# Computed values for films with (11-20) faces: surface energy and mean nearest-neighbour distance

With PET-OMat-S in UPET, the surface energy and mean nearest-neighbour distance were calculated for 8 films with (11-20) faces. The results are listed in the table.

```
crystal             crystal structure   film  surface energy (J/m²)  mean nearest-neighbour distance (Å)
TaNbC2(11-20)                    R-3m  4.7 Å                    3.0                                2.185
AlGa4Sb2As3(11-20)                R3m  4.1 Å                    0.4                                2.495
ZnCdSe2(11-20)                    R3m  8.3 Å                    0.2                                2.494
GaAlN2(11-20)                    P3m1  7.9 Å                    2.0                                1.872
Ga2InSb3(11-20)                  P3m1  4.4 Å                    0.3                                2.681
VSiC2(11-20)                     P3m1  7.8 Å                    2.2                                1.863
TiWPC(11-20)                      R3m  7.8 Å                    1.9                                2.180
EuAl2Si2(11-20)                 P-3m1  4.2 Å                    0.8                                2.597
```

At the top of the range in mean nearest-neighbour distance stands Ga2InSb3(11-20), with 2.681 Å. At the bottom stands VSiC2(11-20), with 1.863 Å. In most cases, a higher surface energy goes with a smaller mean nearest-neighbour distance. Exceptions may occur. Against this tendency, the mean nearest-neighbour distance of TaNbC2(11-20) (2.185 Å) is larger than that of GaAlN2(11-20) (1.872 Å), although TaNbC2(11-20) has a higher surface energy (3.0 J/m² against 2.0 J/m²).